# Table of calculated defect formation energy and density of states near the Fermi level: point defects in crystals that contain niobium

The table reports defect formation energy and density of states near the Fermi level for 19 point defects in crystals that contain niobium. These values were not measured but calculated, with PBEsol in Quantum ESPRESSO.

| crystal | crystal structure | defect | defect formation energy (eV) | DOS within 0.4 eV of the Fermi level (states/eV per atom) |
|---|---|---|---|---|
| TaNbN | P3m1 | Nb-on-Ta antisite, cell of 27 atoms | 0.0 | 0.42 |
| Zr3NbC4 | R-3m | Nb-on-Zr antisite (site 2 of 2), cell of 32 atoms | 0.5 | 0.26 |
| TaNbCo4 | F-43m | Co-on-Nb antisite, cell of 24 atoms | 0.7 | 1.43 |
| Nb5CN4 | I4/m | O interstitial, cell of 31 atoms | 1.3 | 0.38 |
| NbMoB4 | P6/mmm | Mo-on-Nb antisite, cell of 24 atoms | 1.3 | 0.41 |
| Nb2PtRu | P4/mmm | Nb-on-Pt antisite, cell of 32 atoms | 1.3 | 0.78 |
| TaNbS2F4 | P4/mmm | Ta interstitial, cell of 33 atoms | 1.6 | 0.49 |
| TaNbAl6 | C2/m | C interstitial, cell of 25 atoms | 1.7 | 0.23 |
| NbMoN2 | P-6m2 | Mo-on-Nb antisite, cell of 36 atoms | 1.7 | 0.49 |
| NbSi2 | I4/mmm | Si-on-Nb antisite, cell of 27 atoms | 1.8 | 0.36 |
| YNbMo4 | F-43m | Mo vacancy, cell of 23 atoms | 3.1 | 0.87 |
| HfNb3N4 | P-6m2 | N vacancy (next to 6 Nb), cell of 31 atoms | 3.3 | 0.35 |
| ZrNbO4 | P-4m2 | Nb interstitial, −2.4% biaxial strain in the (001) plane, cell of 25 atoms | 3.3 | 0.49 |
| Nb2CS | P6_3/mmc | C interstitial, cell of 33 atoms | 3.6 | 0.41 |
| Ti2Nb2CN3 | Cmmm | Ti vacancy, cell of 31 atoms | 3.6 | 0.34 |
| Nb4C3 | R-3m | Nb vacancy (3-fold site), cell of 27 atoms | 4.3 | 0.39 |
| NbVC2 | P-6m2 | V vacancy, cell of 35 atoms | 4.6 | 0.64 |
| TiTa3Nb2C3 | Cm | Ta vacancy (site 3 of 3), cell of 26 atoms | 5.2 | 0.53 |
| Ba2TiNbO6 | P4/mmm | O vacancy (next to 1 Nb and 1 Ti), cell of 29 atoms | 6.2 | 0.31 |

The density of states near the Fermi level and the defect formation energy do not appear to be related in any systematic way here.